### Calculated density of states near the Fermi level and work function of films that contain zirconium

I have now computed density of states near the Fermi level and work function for 15 films that contain zirconium with PBE, running CP2K 2026.2, and the results are collected in the following table. The crystal structures used here had already been relaxed with PBEsol before I ran these calculations.

| crystal | crystal structure | film | DOS within 0.2 eV of the Fermi level (states/eV per atom) | work function (eV) |
|---|---|---|---|---|
| Zr2Ti3N5(001) | C2/m | 14.6 Å | 0.44 | 2.11 |
| ZrHfC2(110) | P4/mmm | 9.3 Å | 0.17 | 4.02 |
| BaZrPI(11-20) | R3m | 8.1 Å | 0.63 | 2.22 |
| ZrNb(001) | P2_1/m | 5.7 Å | 1.62 | 3.35 |
| Zr2CN(10-10) | R-3m | 4.7 Å | 0.55 | 4.11 |
| ZrHfCN(010) | P2_1/m | 4.9 Å | 0.41 | 3.42 |
| ZrHfMo2C4(010) | C2/m | 7.9 Å | 0.53 | 3.69 |
| ZrHfAl6(100) | I4mm | 8.0 Å | 0.50 | 4.41 |
| ZrHf2MoPb2(001) | Immm | 7.6 Å | 0.61 | 4.18 |
| ZrV2N3(10-10) | P-3m1 | 7.8 Å | 0.55 | 4.42 |
| ZrAl3(100) | I4/mmm | 6.0 Å | 0.69 | 4.44 |
| ZrRu(110) | CsCl type | 9.1 Å | 0.77 | 4.34 |
| ZrTi2N3(010) | Immm | 4.4 Å | 0.53 | 2.50 |
| ZrTaC2(11-20) | R-3m | 6.4 Å | 0.43 | 3.70 |
| Sc2Zr3(0001) | – | 13 Å, Sc at the surface | 1.22 | 3.89 |

Of the crystals in the table, ZrAl3(100) has the largest work function (4.44 eV) and Zr2Ti3N5(001) the smallest work function (2.11 eV). In this table, the work function and the density of states near the Fermi level show no clear connection.